For 14 crystals of three elements I calculated the shear modulus, bulk modulus and mean nearest-neighbour distance with PET-OMat-S in UPET 0.3.1. The results are in the table that follows.

| crystal | structure | shear modulus (GPa) | bulk modulus (GPa) | mean nearest-neighbour distance (Å) |
|---|---|---|---|---|
| Hg3PbTe4 | Pm-3m | 14.19 | 41.69 | 3.137 |
| BaAlAg2 | R-3m | 16.21 | 40.33 | 2.906 |
| ScCdSi | P-6m2 | 23.92 | 71.93 | 2.752 |
| Mg4CdO5 | Cm | 42.67 | 107.68 | 2.014 |
| Si3Ge6C | Cm | 55.10 | 76.95 | 2.256 |
| Ti2CuRh | P4mm | 56.71 | 144.67 | 2.609 |
| Mn2FeNi3 | Pmmm | 62.22 | 138.33 | 2.511 |
| Co8AsP3 | Pm | 68.53 | 190.43 | 2.204 |
| Zr4Si7Ge | C2 | 80.65 | 117.17 | 2.664 |
| ZrTiN | Pmn2_1 | 106.54 | 178.04 | 2.159 |
| Si3SnO8 | Immm | 138.54 | 231.18 | 1.812 |
| Hf3MoN4 | Imm2 | 145.37 | 266.12 | 2.220 |
| Ti5C2N3 | C2/m | 183.13 | 247.50 | 2.125 |
| TaMo3N4 | P-3m1 | 204.75 | 349.27 | 2.177 |

TaMo3N4 has the highest shear modulus in the table, at 204.75 GPa, and Hg3PbTe4 the lowest shear modulus, at 14.19 GPa. I see a tendency for the bulk modulus to follow the shear modulus: where the shear modulus is higher, the bulk modulus is mostly higher too. Not every crystal fits. Compared with Ti2CuRh, Zr4Si7Ge has a higher shear modulus (80.65 GPa versus 56.71 GPa) but a lower bulk modulus (117.17 GPa versus 144.67 GPa). Averaged over the 4 crystals that contain nitrogen, the shear modulus is 159.95 GPa, against 55.87 GPa for the rest.